In this experiment 13 films with (11-20) faces were calculated with MACE-MPA-0 in MACE 0.3.16, and their mean nearest-neighbour distance and surface energy are set out below.

```
crystal          crystal structure    film  mean nearest-neighbour distance (Å)  surface energy (J/m²)
CuBi(11-20)              NiAs type   6.6 Å                                 2.67                    0.5
AlInSbAs(11-20)               P3m1   6.5 Å                                 2.55                    0.4
Y2O3(11-20)                  P-3m1   5.5 Å                                 2.21                    1.5
LaGaO3(11-20)                 R-3c   8.3 Å                                 2.03                    0.9
LiGaO2(11-20)                 R-3m   5.8 Å                                 1.94                    1.4
CeTiS2(11-20)                 R-3m   3.7 Å                                 2.52                    0.8
CdSnO3(11-20)                  R3c  11.1 Å                                 2.09                    1.0
MgZnO2(11-20)                  R3m   9.8 Å                                 1.95                    1.1
ZnCu(11-20)                   R-3m   6.6 Å                                 2.55                    1.1
Al4Ag3(11-20)                  R3m   5.8 Å                                 2.63                    0.8
VB2(11-20)                  P6/mmm   6.0 Å                                 1.88                    3.1
InAlN2(11-20)                 P3m1   8.3 Å                                 1.93                    1.3
FeCo(11-20)                WC type   6.2 Å                                 2.44                    2.3
```

On the whole, the mean nearest-neighbour distance is smaller where the surface energy is higher. An exception is FeCo(11-20): its surface energy is higher than that of MgZnO2(11-20) (2.3 J/m² against 1.1 J/m²), yet its mean nearest-neighbour distance is larger (2.44 Å against 1.95 Å). No crystal in the table exceeds CuBi(11-20) in mean nearest-neighbour distance (2.67 Å), and none falls below VB2(11-20) (1.88 Å).